### Calculated effective electron mass and density of crystals of space group Pm

For 7 crystals of space group Pm, the table gives the effective electron mass and density. These are calculated values, obtained with PBEsol in VASP.

```
crystal,electron mass (mₑ),density (g/cm³)
ZnCd3Se4,0.06,5.590
Mg2Zn4GaIn3O12,0.17,5.587
BaSrIn2As2,0.35,5.487
AlGa2AsN4,0.43,5.232
K2NaTaNb2O9,0.45,5.368
Al3InS4,0.46,3.200
HfW2SnO10,0.91,7.646
```

Of all the crystals in the table, HfW2SnO10 has the highest density, 7.646 g/cm³, and Al3InS4 the lowest, 3.200 g/cm³. If we sort the crystals by density, their effective electron mass follows no clear pattern. Averaged over the 3 crystals that contain oxygen, the density is 6.200 g/cm³, compared with 4.877 g/cm³ for the remaining crystals.